# Calculated electron affinity and band gap of films with (001) faces

The values in the table come from rSCAN calculations in VASP 6.6.1 and give the electron affinity and band gap of 16 films with (001) faces. A relaxation with PBEsol provides the crystal structures used here.

```
crystal          crystal structure                     film  electron affinity (eV)  band gap (eV)
LiF(001)                 rock salt                    4.0 Å                   0.506          7.693
Cs2RbBr3(001)                    –  10 Å, Cs at the surface                   0.852          4.878
Sc2SnO5(001)                     –   10 Å, O at the surface                   1.827          3.885
Ca2MgO3(001)                     –  14 Å, Mg at the surface                   2.350          3.485
CaO(001)                         –  14 Å, Ca at the surface                   0.910          3.424
Li2PtF6(001)              P4_2/mnm                    9.2 Å                   4.610          2.928
TiO2(001)                     Pnma                    4.5 Å                   4.220          2.531
SrCa2O3(001)                     –  14 Å, Sr at the surface                   0.838          2.283
TaNO(001)                   P2_1/c                   10.2 Å                   5.120          2.127
ThS2(001)                     Pnma                   12.8 Å                   3.494          1.935
AgCl(001)                rock salt                   10.9 Å                   4.091          1.601
TiSiO4(001)                   P2_1                    4.8 Å                   5.350          1.209
GeO2(001)                   rutile                    7.2 Å                   6.330          1.141
Sb3N5(001)                    Cmcm                   15.6 Å                   5.604          0.421
SnTe(001)                rock salt                    9.4 Å                   3.891          0.258
Sc2SnSe2O3(001)                  –  10 Å, Se at the surface                   5.495          0.213
```

In most cases, a crystal with a larger band gap has a smaller electron affinity. Ca2MgO3(001) and SrCa2O3(001) go against this tendency: Ca2MgO3(001) has the larger band gap (3.485 eV against 2.283 eV), yet its electron affinity is larger (2.350 eV against 0.838 eV). Another exception appears with Li2PtF6(001) and ThS2(001). The band gap of Li2PtF6(001) is larger, 2.928 eV compared with 1.935 eV for ThS2(001), but its electron affinity (4.610 eV) is larger than that of ThS2(001) (3.494 eV).